Table of density, formation energy and lattice parameter a for crystals of space group P-6m2 that contain nitrogen

The following table gives calculated density, formation energy and lattice parameter a for 9 crystals of space group P-6m2 that contain nitrogen. The calculations used r2SCAN as implemented in GPAW 26.7.0. Mean atomic masses in the table follow from the formulas and are not outputs of the calculations.

| crystal | density (g/cm³) | formation energy (eV/atom) | mean atomic mass (u) | a (Å) |
|---|---|---|---|---|
| Ta4NbN5 | 13.641 | -1.33 | 88.67 | 2.9405 |
| Ta4WN5 | 15.221 | -1.08 | 97.77 | 2.9301 |
| W3Mo5N8 | 11.829 | -0.41 | 71.46 | 2.8423 |
| TaW2N3 | 15.745 | -0.52 | 98.44 | 2.8891 |
| ZrTaNb2N4 | 9.780 | -1.43 | 64.25 | 3.0048 |
| ZrHfN2 | 10.451 | -1.89 | 74.43 | 3.1637 |
| InAlN2 | 5.598 | -0.45 | 42.45 | 3.5512 |
| ScAlN2 | 3.546 | -1.61 | 24.99 | 3.5229 |
| Zr4AlInN2 | 6.567 | -1.23 | 66.84 | 3.2681 |

The lattice parameter a ranges from 2.8423 Å for W3Mo5N8 to 3.5512 Å for InAlN2. In most pairs of crystals, the one whose lattice parameter a is larger has the lower density. Ta4WN5 has a larger lattice parameter a than W3Mo5N8 (2.9301 Å against 2.8423 Å), yet its density is higher, at 15.221 g/cm³ against 11.829 g/cm³. Averaged over the 3 crystals that contain aluminium, the lattice parameter a is 3.4474 Å, compared with 2.9617 Å for the remaining entries.